Calculated maximum atomic spin moment, lattice parameter a, magnetocrystalline anisotropy per volume and orbital moment of the most magnetic element of crystals of space group P4/mmm

For 6 crystals of space group P4/mmm we collect here the maximum atomic spin moment, lattice parameter a, magnetocrystalline anisotropy per volume and orbital moment of the most magnetic element, obtained from calculations with LDA in GPAW.

```
crystal,max. spin moment of an atom (μB),a (Å),"magnetic anisotropy per volume, positive for an easy axis (MJ/m³)",orbital moment of the most magnetic element (μB)
FePt,2.68,2.653,21.2,0.08
FeCu,2.24,2.421,2.7,0.07
CoNi,1.59,2.402,1.2,0.09
FeNi,2.28,2.426,1.1,0.07
MnFe2Co,2.02,2.712,0.6,0.06
MnNi6Sn,2.66,3.564,0.2,0.03
```

The magnetocrystalline anisotropy per volume spans a range from 0.2 MJ/m³ for MnNi6Sn to 21.2 MJ/m³ for FePt. On the whole, the magnetocrystalline anisotropy per volume is higher in crystals whose orbital moment of the most magnetic element is higher, although not in every case. The tendency breaks down for CoNi and FePt: CoNi has the higher orbital moment of the most magnetic element of the two (0.09 μB against 0.08 μB), yet its magnetocrystalline anisotropy per volume (1.2 MJ/m³) is lower than that of FePt (21.2 MJ/m³). For the 3 crystals that contain nickel, the magnetocrystalline anisotropy per volume averages 0.8 MJ/m³. The other crystals in the table average 8.2 MJ/m³.